**Table of crystals that contain phosphorus with formation energy, maximum zone-centre phonon frequency without LO shift, Young's modulus and minimum optical phonon frequency**

The following table holds calculated formation energy, maximum zone-centre phonon frequency without LO shift, Young's modulus and minimum optical phonon frequency for 9 crystals that contain phosphorus. UPET was used with PET-OMAD-S for all of them.

| crystal | structure | formation energy (eV/atom) | max. phonon at Γ, no LO shift (cm⁻¹) | Young's modulus (GPa) | min. optical phonon at Γ (cm⁻¹) |
|---|---|---|---|---|---|
| Y4Sb2AsP | P2/m | -1.40 | 255.7 | 106.8 | 73.0 |
| InAgPBr | P2/m | -0.18 | 263.8 | 47.9 | 15.9 |
| Ta2Nb3P5 | Amm2 | -1.07 | 378.2 | 264.7 | 99.4 |
| TaWMoP3 | P-6 | -0.77 | 403.2 | 292.1 | 143.3 |
| Al6SbAs4P | R3 | -0.38 | 404.0 | 89.0 | 62.5 |
| Al5Sb4P | R3m | -0.16 | 411.7 | 72.6 | 37.5 |
| Al2InAsP2 | P3m1 | -0.39 | 413.3 | 87.5 | 53.6 |
| TaNbP2 | Cm | -1.07 | 414.1 | 255.8 | 124.8 |
| AlB5P6 | Cm | -0.31 | 785.1 | 248.6 | 94.2 |

No crystal in the table has a Young's modulus above that of TaWMoP3, which is 292.1 GPa. No crystal has one below that of InAgPBr, which is 47.9 GPa. As a rule, a higher Young's modulus goes with a higher minimum optical phonon frequency in this table. Compare Ta2Nb3P5 with TaNbP2. Ta2Nb3P5 has a Young's modulus of 264.7 GPa, TaNbP2 one of 255.8 GPa. Still, Ta2Nb3P5 has a lower minimum optical phonon frequency, with 99.4 cm⁻¹ against 124.8 cm⁻¹. Take the 3 crystals that contain tantalum. Their Young's moduli average 270.9 GPa. The remaining crystals average 108.7 GPa.